This table collects shear modulus and elastic constant C44 for 8 crystals that contain oxygen, all obtained from rigid-ion Morse calculations in LAMMPS 22 Jul 2025.

```
crystal        structure  shear modulus (GPa)  C44 (GPa)
BaO            rock salt                 29.2       17.1
SrZnO2            P4/mmm                 53.6       44.0
BaFe2SnO6             R3                 68.0       53.4
CaSnO3               R-3                 64.4       64.3
Zn4SiGeSn2O12         R3                101.9       96.3
Ba3ZrSn2O9         P-3m1                 94.8       96.7
Sr3Ti2SnO9        P4/mmm                 96.0      110.4
MgAl2O4           spinel                 80.0      120.8
```

The extremes of elastic constant C44 are 120.8 GPa for MgAl2O4 and 17.1 GPa for BaO. As a rule, the shear modulus is higher for the crystals whose elastic constant C44 is higher. One exception is MgAl2O4 against Zn4SiGeSn2O12: MgAl2O4 has the higher elastic constant C44 (120.8 GPa against 96.3 GPa), yet its shear modulus is lower (80.0 GPa against 101.9 GPa). The 3 crystals that contain barium have a mean elastic constant C44 of 55.7 GPa. The others average 87.2 GPa.